**Band gaps across crystals that contain zinc**

This table holds calculated values of band gaps for 8 crystals that contain zinc. The calculations used HSE06@PBE and were run in GPAW. Structures used here come from earlier relaxations with PBEsol. No calculation was needed for the mean atomic mass, which follows from the formula.

| crystal | structure | mean atomic mass (u) | band gap (eV) |
|---|---|---|---|
| Zn2CdTe3 | P3m1 | 104.33 | 1.70 |
| Zn2Cd4Te3Se3 | Cm | 100.01 | 1.06 |
| MgZn3Te4 | P3m1 | 91.36 | 2.21 |
| ZnInPS | R3m | 60.81 | 1.55 |
| ZnS | P4_2/mnm | 48.72 | 3.52 |
| ZnSb2O6 | P4_2/mnm | 44.99 | 2.57 |
| ZnO | P6_3mc | 40.69 | 2.47 |
| MgZn4O5 | I-4 | 36.58 | 2.97 |

At the top of the band gap range stands ZnS with 3.52 eV. At the bottom stands Zn2Cd4Te3Se3 with 1.06 eV. In most pairs of crystals, the one with the higher mean atomic mass has the smaller band gap.

An exception appears between ZnS (mean atomic mass 48.72 u, band gap 3.52 eV) and ZnO (mean atomic mass 40.69 u, band gap 2.47 eV). The mean atomic mass is higher for ZnS, but its band gap is larger. The mean band gap is 1.66 eV for the 3 crystals that contain tellurium and 2.62 eV for the remaining ones.